## Crystals that contain germanium: calculated formation energy and mean nearest-neighbour distance

The table below lists the formation energy and mean nearest-neighbour distance of 9 crystals that contain germanium, all calculated with WC in SIESTA 5.4.2.

| crystal | structure | formation energy (eV/atom) | mean nearest-neighbour distance (Å) |
|---|---|---|---|
| NiPdSiGe | Pm | -0.44 | 2.37 |
| GaGeBiS4 | I-4m2 | -0.30 | 2.58 |
| GeO2 | P4_12_12 | -1.57 | 1.78 |
| GeSn | zinc blende | 0.02 | 2.67 |
| TlGeI3 | Cmcm | -0.69 | 3.08 |
| Zr2GeSnO8 | Cmm2 | -2.59 | 2.00 |
| Mg2ZnGeO4 | R3m | -1.98 | 2.16 |
| TaNbGeSe | P1 | -0.44 | 2.62 |
| GeO2 | P6_222 | -1.46 | 1.76 |

Crystals with a higher formation energy mostly show a larger mean nearest-neighbour distance too, even if a few do not follow this pattern. The tendency breaks down for GaGeBiS4 and TlGeI3: GaGeBiS4 has the higher formation energy of the two (-0.30 eV/atom against -0.69 eV/atom), yet its mean nearest-neighbour distance (2.58 Å) is smaller than that of TlGeI3 (3.08 Å). Averaged over the 4 crystals that contain oxygen, the formation energy is -1.90 eV/atom, compared with -0.37 eV/atom for the remaining ones. The formation energy spans a range from -2.59 eV/atom for Zr2GeSnO8 to 0.02 eV/atom for GeSn.